## Crystals of space group I-42m compared by elastic constant C13 and density

For 11 crystals of space group I-42m, the table gives elastic constant C13 and density as calculated with MACE-MPA-0+D3(BJ) in MACE.

```
crystal     C13 (GPa)  density (g/cm³)
Hf2TiSnO8      101.09            8.260
Hf2TiNbO8      122.42            8.111
Au2HgSiTe4      45.08            7.704
Cu2HgSiTe4      44.58            6.480
Ag2HgSiTe4      38.55            6.371
Zr2GeSnO8      133.13            6.261
CdAg2SiTe4      39.34            5.793
In8As7P         52.44            5.400
AgIO4           13.43            5.048
KYSi2O6        163.14            4.952
Mg2AlAgSe4      46.75            4.130
```

The density does not follow the elastic constant C13 in any clear way across these crystals. Replacing one element by the next heavier member of its group, as in Cu2HgSiTe4 6.480 g/cm³, Ag2HgSiTe4 6.371 g/cm³, Au2HgSiTe4 7.704 g/cm³, does not move the density steadily one way.